# Crystals of space group P4/nmm that contain chlorine compared by lattice parameter a, minimum optical phonon frequency and electronic permittivity

The table lists the lattice parameter a, minimum optical phonon frequency and electronic permittivity of 8 crystals of space group P4/nmm that contain chlorine, calculated with PBE in Quantum ESPRESSO 7.5.

```
crystal  a (Å)  min. optical phonon at Γ (cm⁻¹)  electronic relative permittivity
PbBrCl   5.127                             14.4                              5.02
PbClF    4.141                             36.2                              4.52
BaBrCl   4.930                             38.8                              3.37
YClO     3.909                             83.7                              4.25
SrHCl    4.124                             96.2                              3.51
SrClF    4.163                             98.9                              2.86
LaClO    4.127                            101.6                              4.28
CaHCl    3.739                            105.8                              3.47
```

Crystals with a higher minimum optical phonon frequency mostly have a smaller lattice parameter a. The tendency does not hold for SrClF and YClO. Although SrClF has a higher minimum optical phonon frequency (98.9 cm⁻¹ against 83.7 cm⁻¹), its lattice parameter a is larger than that of YClO (4.163 Å against 3.909 Å). The lowest minimum optical phonon frequency belongs to PbBrCl (14.4 cm⁻¹), the highest minimum optical phonon frequency to CaHCl (105.8 cm⁻¹).